Band gap and electron affinity of films that contain oxygen

Calculations with PBEsol in Quantum ESPRESSO 7.5 supplied the band gap and electron affinity shown for the 10 films that contain oxygen in this table.

| crystal | crystal structure | film | band gap (eV) | electron affinity (eV) |
|---|---|---|---|---|
| AlGaO3(11-20) | R3c | 4.9 Å | 2.076 | 4.8 |
| RhAgO2(10-10) | P6_3/mmc | 5.3 Å | 0.201 | 4.6 |
| Li2TaNbO6(010) | Amm2 | 6.6 Å | 3.991 | 3.8 |
| TiSiO4(100) | Cmmm | 12.5 Å | 1.258 | 6.3 |
| ZrTiO4(100) | Pmn2_1 | 7.8 Å | 3.866 | 3.5 |
| TaNbO5(100) | Pmn2_1 | 9.6 Å | 2.143 | 4.1 |
| YCoO3(11-20) | R-3c | 10.7 Å | 0.156 | 5.0 |
| HfO2(100) | P4_2/nmc | 12.4 Å | 3.650 | 1.8 |
| MgTa2O6(100) | P4_2/mnm | 9.5 Å | 3.315 | 4.8 |
| Ag2O(111) | Pn-3m | 10.9 Å | 0.389 | 4.6 |

The largest electron affinity in the set belongs to TiSiO4(100) (6.3 eV), and the smallest belongs to HfO2(100) (1.8 eV). On the whole, the electron affinity runs against the band gap. Where the band gap is larger, the electron affinity is usually smaller. Among the crystals that break the pattern are AlGaO3(11-20) and RhAgO2(10-10), where a larger band gap for AlGaO3(11-20) (2.076 eV against 0.201 eV) goes with a larger electron affinity (4.8 eV against 4.6 eV).